Worked example: mean nearest-neighbour distance and density for crystals of space group I4/mmm that contain nickel

The mean nearest-neighbour distance and density of 7 crystals of space group I4/mmm that contain nickel are given below. These values come from calculations with MACE-MPA-0 in MACE. The mean atomic mass is not a calculated result. It follows directly from the chemical formula.

| crystal | mean nearest-neighbour distance (Å) | mean atomic mass (u) | density (g/cm³) |
|---|---|---|---|
| La4Ni3O8 | 2.19 | 57.31 | 6.62 |
| Y2NiO4 | 2.05 | 42.93 | 5.87 |
| MnFe3Ni4 | 2.53 | 57.16 | 8.29 |
| Al12NiAgRh2 | 2.69 | 43.51 | 4.69 |
| LaNi2B2C | 1.90 | 48.32 | 6.80 |
| CaNi2P2 | 2.43 | 43.88 | 5.09 |
| Ni3PtSi4Ge4 | 2.42 | 64.50 | 6.88 |

For MnFe3Ni4 the density is 8.29 g/cm³, the highest value in the table. For Al12NiAgRh2 it is 4.69 g/cm³, the lowest value. Next we compare the mean atomic mass with the density. Crystals with a higher mean atomic mass mostly have a higher density as well. An exception to the trend: La4Ni3O8 has a higher mean atomic mass than MnFe3Ni4 (57.31 u against 57.16 u), but a lower density (6.62 g/cm³ against 8.29 g/cm³). The atoms of La4Ni3O8 are heavier than those of MnFe3Ni4. Even so, La4Ni3O8 is less dense. Its atoms take up more room, 14.38 Å³ per atom against 11.45 Å³. Density is mean atomic mass divided by volume per atom, and here the volume wins. Two crystals can match in the mean atomic mass and still differ in the density. For La4Ni3O8 and MnFe3Ni4 the mean atomic masses are 57.31 u and 57.16 u. The densities are 6.62 g/cm³ and 8.29 g/cm³.